Calculated band gaps of crystals that contain calcium

For 12 crystals that contain calcium, the table gives the band gaps as we calculate them with PBE+D3, using CP2K 2026.2. The crystal structures come from an earlier relaxation with PBEsol. We add the mean atomic mass from the formula. It is not a result of the calculations.

```
crystal              band gap (eV)  mean atomic mass (u)
Ca4As2O (I4/mmm)              1.21                  46.6
SrCa3O4 (C2/m)                3.49                  34.0
Sr3Ca3Au2Hg2 (Amm2)           0.00                 117.8
CaCd3O4 (Pm-3m)               0.00                  55.2
CaSb2 (P2_1/m)                0.00                  94.5
CaCdO2 (P4/mmm)               0.44                  46.1
Ca3CdO4 (Pm-3m)               1.26                  37.1
Sr3Ca3Zn2Au2 (Amm2)           0.00                  90.8
Ca6GeSnO2 (Fm-3m)             0.00                  46.4
Ca2Ga2HgO6 (R-3m)             0.70                  46.9
CaO (rock salt)               3.69                  28.0
BaCaGa4O8 (Imm2)              3.17                  41.7
```

Crystals with a larger band gap mostly have a lower mean atomic mass. Ca4As2O and CaCdO2 go against this tendency. The band gap of Ca4As2O is larger (1.21 eV against 0.44 eV), yet its mean atomic mass is higher (46.6 u against 46.1 u).